**Formation energy and mean nearest-neighbour distance of crystals that contain nitrogen**

For each of 9 crystals that contain nitrogen, the formation energy and mean nearest-neighbour distance were calculated with PBE, using VASP, and are entered in the table.

| crystal | structure | formation energy (eV/atom) | mean nearest-neighbour distance (Å) |
|---|---|---|---|
| Al3As3N8 | Pm | -0.1001 | 1.83 |
| TaWN2 | Pmc2_1 | -0.6217 | 2.21 |
| HfIn3N4 | Pm-3m | -0.0690 | 2.36 |
| Sc3InN4 | P2/m | -1.3253 | 2.26 |
| Zr5CN4 | R-3m | -1.6105 | 2.30 |
| Al2Ga3Sb3N2 | R3m | 0.0240 | 2.28 |
| SiC2N4 | Pn-3m | -0.2378 | 1.28 |
| TaNbN2 | P31m | -1.1849 | 2.09 |
| YGa3N4 | Pm-3m | -0.2117 | 2.26 |

In this table the mean nearest-neighbour distance and the formation energy show no clear relation.